The minimum optical phonon frequency, formation energy and Debye temperature of crystals that contain nickel

In the following table you will find 17 crystals that contain nickel together with their minimum optical phonon frequency, formation energy and Debye temperature. All of these numbers were calculated with MACE-MPA-0 in MACE 0.3.16.

| crystal | structure | min. optical phonon at Γ (cm⁻¹) | formation energy (eV/atom) | elastic Debye temperature (K) |
|---|---|---|---|---|
| Fe2NiCu | P3m1 | 70.47 | 0.09 | 353.5 |
| Ni7Ru | Fm-3m | 113.15 | 0.08 | 477.2 |
| Co5NiIr2 | C2/m | 88.24 | 0.04 | 461.5 |
| NiPd3 | C2/c | 74.55 | 0.03 | 313.6 |
| Fe2NiPt | R3m | 66.61 | -0.01 | 292.0 |
| NiCu5Sn2 | Pmm2 | 85.61 | -0.03 | 289.8 |
| Mn2Fe3Ni5 | P2/m | 111.21 | -0.04 | 465.5 |
| Ni3Pt5 | Cmm2 | 74.45 | -0.05 | 280.5 |
| NbNiSi | P4_2/mmc | 12.99 | -0.08 | 322.9 |
| Fe2Ni3Pt3 | P-4m2 | 90.04 | -0.19 | 359.5 |
| Ni2PdSi6 | I4/mmm | 30.38 | -0.29 | 338.4 |
| Ni2GeP | P-6m2 | 121.81 | -0.34 | 353.8 |
| Ni2PtSi6 | I4/mmm | 43.85 | -0.35 | 314.1 |
| AlGa8Ni6 | R-3 | 79.73 | -0.43 | 415.4 |
| TiNiSi | half-Heusler | 235.90 | -0.71 | 504.7 |
| Al4CoNiPt2 | Pm | 76.58 | -0.76 | 369.0 |
| Ti4Ni3RuSi4 | Pm | 116.45 | -0.84 | 512.1 |

Of all the crystals here, Ti4Ni3RuSi4 has the highest Debye temperature (512.1 K), while Ni3Pt5 has the lowest (280.5 K). On the whole, the minimum optical phonon frequency is higher where the Debye temperature is higher, though not in every case. The tendency does not hold for Fe2NiCu and NiCu5Sn2. The Debye temperature of Fe2NiCu is 353.5 K and that of NiCu5Sn2 is 289.8 K, but the minimum optical phonon frequency of Fe2NiCu, 70.47 cm⁻¹, is lower than the 85.61 cm⁻¹ of NiCu5Sn2. The tendency is likewise broken by NbNiSi and Ni3Pt5: the Debye temperature is higher for NbNiSi (322.9 K) than for Ni3Pt5 (280.5 K), but the minimum optical phonon frequency is lower for NbNiSi (12.99 cm⁻¹) than for Ni3Pt5 (74.45 cm⁻¹).